In a series of Quantum ESPRESSO calculations with LDA, the heat capacity at 300 K and longitudinal speed of sound were determined for 8 crystals of space group P-4m2, and the table summarizes the outcome.

```
crystal     isobaric heat capacity at 300 K (J/(K·mol of atoms))  longitudinal speed of sound (km/s)
GaInAs2                                                     23.6                                 4.4
AlInAs2                                                     23.0                                 4.8
In2AsP                                                      23.2                                 4.4
Be2TeSe                                                     20.1                                 5.3
Li2Al2SiGe                                                  21.6                                 7.1
AlBP2                                                       18.4                                 9.1
Be2TeS                                                      19.5                                 6.0
Al2AsP                                                      21.3                                 6.7
```

For the 3 crystals that contain indium, the mean longitudinal speed of sound is 4.5 km/s, and for all other crystals in the table it is 6.8 km/s. Crystals with a higher longitudinal speed of sound tend to have a lower heat capacity at 300 K, although the trend is not strict. One pair that departs from this trend is Li2Al2SiGe and Be2TeSe. Although the longitudinal speed of sound of Li2Al2SiGe is higher (7.1 km/s compared with 5.3 km/s), its heat capacity at 300 K of 21.6 J/(K·mol of atoms) is higher than the 20.1 J/(K·mol of atoms) found for Be2TeSe.